# Films with (11-20) faces and their calculated band gap and surface energy

For 11 films with (11-20) faces, the band gap and surface energy were calculated with LDA using the unnamed plane-wave code, and the results are collected in the table below.

| crystal | crystal structure | film | band gap (eV) | surface energy (J/m²) |
|---|---|---|---|---|
| WMo2C3(11-20) | P-6m2 | 7.2 Å | 0.0 | 4.065 |
| NaFeO2(11-20) | R-3m | 5.7 Å | 0.0 | 1.416 |
| TiTa3C3(11-20) | R3m | 6.1 Å | 0.0 | 3.920 |
| CdNiO2(11-20) | P3m1 | 4.9 Å | 0.0 | 0.763 |
| LiNbO2(11-20) | P6_3/mmc | 5.7 Å | 0.0 | 2.643 |
| MgSnTeS(11-20) | R3m | 10.1 Å | 0.6 | 0.542 |
| GaSb(11-20) | wurtzite | 10.7 Å | 0.8 | 0.577 |
| InGaZnO4(11-20) | R3m | 8.2 Å | 1.5 | 1.319 |
| Zn2AsBr(11-20) | R3m | 4.0 Å | 2.3 | 0.294 |
| MgCdS2(11-20) | P3m1 | 8.1 Å | 2.4 | 0.584 |
| Na2BrCl(11-20) | R-3m | 8.0 Å | 3.9 | 0.389 |

The highest surface energy in the table belongs to WMo2C3(11-20), at 4.065 J/m², while the lowest is that of Zn2AsBr(11-20), at 0.294 J/m². On the whole, the surface energy is lower where the band gap is larger. The tendency does not hold for InGaZnO4(11-20) and MgSnTeS(11-20). The band gap is 1.5 eV for InGaZnO4(11-20) and 0.6 eV for MgSnTeS(11-20), but the surface energy of InGaZnO4(11-20), 1.319 J/m², is higher than the 0.542 J/m² of MgSnTeS(11-20).